Table of density of states near the Fermi level, mean nearest-neighbour distance and density for crystals of space group P6/mmm

The table below gives the density of states near the Fermi level, mean nearest-neighbour distance and density of 8 crystals of space group P6/mmm, all calculated with r2SCAN+rVV10 in the unnamed plane-wave code.

```
crystal,DOS within 0.2 eV of the Fermi level (states/eV per atom),mean nearest-neighbour distance (Å),density (g/cm³)
NiC6,0.057,1.5475,3.788
AgC6,0.126,1.6780,3.248
CuC6,0.225,1.5576,3.688
YZn3C2,0.388,2.3520,6.710
ThCu2H2,0.461,2.0547,9.892
ThCu2,0.634,2.6896,10.517
Ti,0.832,2.6924,4.710
CaPd5,0.836,2.7165,8.973
```

As a rule, though not without exceptions, the crystals whose density is higher also have the higher density of states near the Fermi level. Compared with Ti, ThCu2H2 has the higher density (9.892 g/cm³ against 4.710 g/cm³) and yet the lower density of states near the Fermi level (0.461 states/eV per atom against 0.832 states/eV per atom).